Here is what I got for 8 crystals that contain niobium. The table lists their effective electron mass and band gap, all calculated with PBE+rVV10L in VASP 6.6.1. I took the crystal structures from an earlier relaxation with PBEsol and did not relax them again.

| crystal | structure | electron mass (mₑ) | band gap (eV) |
|---|---|---|---|
| ScNbPb2O6 | Fm-3m | 0.3 | 2.6 |
| LuNbPb2O6 | Fm-3m | 0.3 | 2.4 |
| YNbPb2O6 | Fm-3m | 0.3 | 2.3 |
| LaNbPb2O6 | Fm-3m | 0.3 | 1.6 |
| Sr3ScNbO7 | I4mm | 0.4 | 0.4 |
| NbBiO4 | Cmmm | 0.5 | 1.3 |
| NbAlO4 | Pmn2_1 | 1.3 | 2.5 |
| Y2TaNbO8 | C2 | 3.2 | 3.6 |

As far as I can tell, the band gap doesn't follow the effective electron mass here, in either direction. In the series ScNbPb2O6 2.6 eV, YNbPb2O6 2.3 eV, LaNbPb2O6 1.6 eV, where only one element changes down a group, the band gap decreases each time.